## Calculated volume per atom and density for crystals of space group Pmmm

Calculations with PET-OMat-S, run in UPET 0.3.1, gave the volume per atom and density of 14 crystals of space group Pmmm, which are listed in the table. The column for mean atomic mass was filled in from the formulas, not from the calculations.

| crystal | volume per atom (Å³) | mean atomic mass (u) | density (g/cm³) |
|---|---|---|---|
| FeNiAuPt | 14.22 | 126.6 | 14.787 |
| NiPtW2 | 14.59 | 155.4 | 17.686 |
| HfTi2TaO8 | 11.62 | 48.6 | 6.945 |
| MnFe3Co2Pt2 | 12.90 | 91.3 | 11.752 |
| V2SiGe | 13.74 | 50.6 | 6.122 |
| FeCoPdPt | 13.63 | 104.1 | 12.683 |
| Mn2ZnAl4Ni | 13.36 | 42.7 | 5.312 |
| ZrTi2WSi4 | 15.55 | 60.4 | 6.451 |
| MnCuPd2 | 14.29 | 82.8 | 9.627 |
| Co2NiPt | 12.21 | 92.9 | 12.635 |
| Sc3AlN4 | 10.85 | 27.2 | 4.168 |
| Sc2AlGaN4 | 10.51 | 30.3 | 4.793 |
| Ti3NbMn4 | 13.58 | 57.0 | 6.971 |
| Lu2CoRhC2 | 14.90 | 89.3 | 9.954 |

The density and the mean atomic mass mostly rose together: crystals with a higher density generally showed a higher mean atomic mass. Against this tendency, HfTi2TaO8 had a higher density than V2SiGe (6.945 g/cm³ against 6.122 g/cm³) but a mean atomic mass that was lower (48.6 u against 50.6 u). The volume per atom explained the result: 13.74 Å³ for V2SiGe against 11.62 Å³ for HfTi2TaO8. This difference more than made up for the heavier atoms of V2SiGe, so V2SiGe was the less dense crystal. The 5 crystals that contain platinum had a mean density of 13.909 g/cm³, against 6.705 g/cm³ for the remaining crystals. The highest density in the table was found for NiPtW2 (17.686 g/cm³), the lowest density for Sc3AlN4 (4.168 g/cm³).

It should be kept in mind that calculations of this kind do not establish that every crystal here can be made. Some are known only on paper.